### Screening of crystals of space group R-3: band gaps

The table below lists the band gaps of 11 crystals of space group R-3, calculated with HSE06 in the unnamed plane-wave code. The calculations were performed on structures that had been relaxed with LDA beforehand. The mean atomic mass requires no calculation of the kind reported here, since it is fixed by the chemical formula.

```
crystal  band gap (eV)  mean atomic mass (u)
Cr2Te3           0.000                  97.4
In2S3            1.701                  65.2
ScInO3           5.108                  41.6
Cr2S3            1.271                  40.0
MgSnO3           4.670                  38.2
YScO3            6.285                  36.4
ScGaO3           6.384                  32.5
MgGeO3           6.195                  29.0
MgTiO3           5.425                  24.0
ScAlO3           6.520                  24.0
MgSiO3           8.450                  20.1
```

Of all entries, MgSiO3 has the largest band gap and Cr2Te3 the smallest band gap, at 8.450 eV and 0.000 eV respectively. An inverse relation between band gap and mean atomic mass is apparent. Crystals whose band gap is larger generally have a lower mean atomic mass, though not in every case. An exception is ScGaO3. Its band gap (6.384 eV) is larger than that of MgTiO3 (5.425 eV), yet its mean atomic mass, 32.5 u, is higher than the 24.0 u of MgTiO3.